For 7 crystals that contain sodium, the table gives the band gaps as calculated with HSE06@PBE in GPAW 26.7.0. A relaxation with PBE provides the crystal structures for these calculations. The formula gives the mean atomic mass, so no calculation enters it.

| crystal | band gap (eV) | mean atomic mass (u) |
|---|---|---|
| NaLiC2 (Imm2) | 4.7 | 13.5 |
| NaNO2 (Imm2) | 4.4 | 17.2 |
| Na6SbPS8 (P-4) | 2.8 | 34.2 |
| NaLiSe (half-Heusler) | 3.4 | 36.3 |
| CsNa2S3 (Amm2) | 2.3 | 45.8 |
| Na2O (P6_3/mmc) | 3.0 | 20.7 |
| Na2CdAu4S4 (Ibam) | 2.2 | 97.7 |

Most crystals that have a larger band gap show a lower mean atomic mass. One departure is seen for NaLiSe, whose band gap of 3.4 eV is larger than the 2.8 eV of Na6SbPS8, while its mean atomic mass of 36.3 u is higher than the 34.2 u of Na6SbPS8.

The band gap ranges from 2.2 eV for Na2CdAu4S4 to 4.7 eV for NaLiC2. For the 3 crystals that contain sulfur, the mean band gap is 2.4 eV. For all others it is 3.9 eV.